**Crystals of space group I-4m2 that contain phosphorus, calculated elastic constant C44, elastic constant C33 and density**

The following elastic constant C44, elastic constant C33 and density of 11 crystals of space group I-4m2 that contain phosphorus come from calculations I ran in UPET with PET-OMat-S+D3(BJ).

```
crystal	C44 (GPa)	C33 (GPa)	density (g/cm³)
Al2BAsP2	58	179	3.13
Al5Sb2P3	45	100	3.34
Al2InAs2P	45	98	4.11
Al2GaP2N	75	136	3.40
Al2GaSbP2	46	105	3.71
Al2GaAsP2	58	121	3.43
GaIn2As2P	39	88	5.18
Cs5SrCaP3	9	36	3.91
Al5As2P3	58	120	2.96
Al6GaP7	62	130	2.63
In2BAs2P	40	123	5.29
```

In2BAs2P has the highest density in the table, at 5.29 g/cm³, and Al6GaP7 the lowest, at 2.63 g/cm³. I see a general tendency for the density to decrease as the elastic constant C44 increases. The tendency does not hold for Al2GaP2N and Al5As2P3. Although Al2GaP2N has the higher elastic constant C44, 75 GPa compared with 58 GPa, its density of 3.40 g/cm³ is higher than the 2.96 g/cm³ of Al5As2P3.